The following 14 films with (100) faces that contain phosphorus are listed with their ionisation energy, electron affinity and minimum direct gap, as calculated in GPAW with HSE06@PBE. Structures: relaxed with PBEsol prior to these calculations.

| crystal | crystal structure | film | ionisation energy (eV) | electron affinity (eV) | minimum direct gap (eV) |
|---|---|---|---|---|---|
| NaLaCd4P4(100) | P2/m | 7.0 Å | 4.60 | 2.911 | 1.7 |
| In2PBr(100) | Pmn2_1 | 6.2 Å | 4.93 | 4.287 | 0.6 |
| ZnPbPF(100) | P4/nmm | 4.0 Å | 4.96 | 2.720 | 2.3 |
| AlIn2SbP2(100) | Imm2 | 6.3 Å | 5.25 | 4.524 | 1.2 |
| Ga5As3P2(100) | Imm2 | 7.9 Å | 5.49 | 3.803 | 1.7 |
| Ga3AsP2(100) | Cmc2_1 | 17.5 Å | 5.52 | 3.620 | 2.1 |
| Al2GaAs2P(100) | Imm2 | 9.9 Å | 5.69 | 4.266 | 1.9 |
| AlGa2P2N(100) | Imm2 | 3.6 Å | 5.72 | 3.751 | 2.0 |
| InBAsP(100) | Pmn2_1 | 3.7 Å | 5.81 | 3.839 | 2.2 |
| Al2InP3(100) | I-4m2 | 7.9 Å | 5.95 | 3.966 | 2.5 |
| GaAlP2(100) | Pmn2_1 | 3.8 Å | 6.40 | 3.511 | 3.0 |
| Ta3P3S2O13(100) | – | 10 Å, S at the surface | 6.97 | 4.151 | 2.8 |
| LiZnPS4(100) | I-4 | 11.4 Å | 7.01 | 3.237 | 3.9 |
| AlPO4(100) | I-4 | 10.1 Å | 9.74 | 3.977 | 5.8 |

- Of the crystals listed, AlPO4(100) has the highest ionisation energy and NaLaCd4P4(100) the lowest.
- As a tendency, ionisation energy is higher in crystals whose minimum direct gap is larger.
- Compare ZnPbPF(100) and Al2GaAs2P(100): minimum direct gap 2.3 eV against 1.9 eV, ionisation energy 4.96 eV against 5.69 eV. Here the larger minimum direct gap comes with an ionisation energy that is lower.